Results on density, transverse speed of sound and shear modulus for crystals of space group I4/mmm

So far, 11 crystals of space group I4/mmm have been calculated with PBEsol in the unnamed code, and their density, transverse speed of sound and shear modulus are listed in the table.

| crystal | density (g/cm³) | transverse speed of sound (km/s) | shear modulus (GPa) |
|---|---|---|---|
| Ba2Sb | 5.4 | 1.718 | 15.8 |
| CoGe2 | 8.2 | 1.940 | 30.9 |
| TaNb6 | 10.0 | 1.804 | 32.5 |
| Nb5W2 | 11.7 | 2.249 | 59.2 |
| HfRu2Si2 | 9.6 | 2.954 | 83.5 |
| NbPt8 | 20.1 | 2.223 | 99.5 |
| LiPt8 | 19.8 | 2.253 | 100.7 |
| Hf2Nb2C3 | 10.5 | 3.602 | 136.2 |
| PtRhIr2 | 20.0 | 2.996 | 179.9 |
| CrSi2 | 5.2 | 5.935 | 181.6 |
| C | 3.4 | 11.219 | 423.5 |

The highest density in the table belongs to NbPt8, at 20.1 g/cm³, and the lowest to C, at 3.4 g/cm³. In this table, transverse speed of sound and density show no clear relation to each other.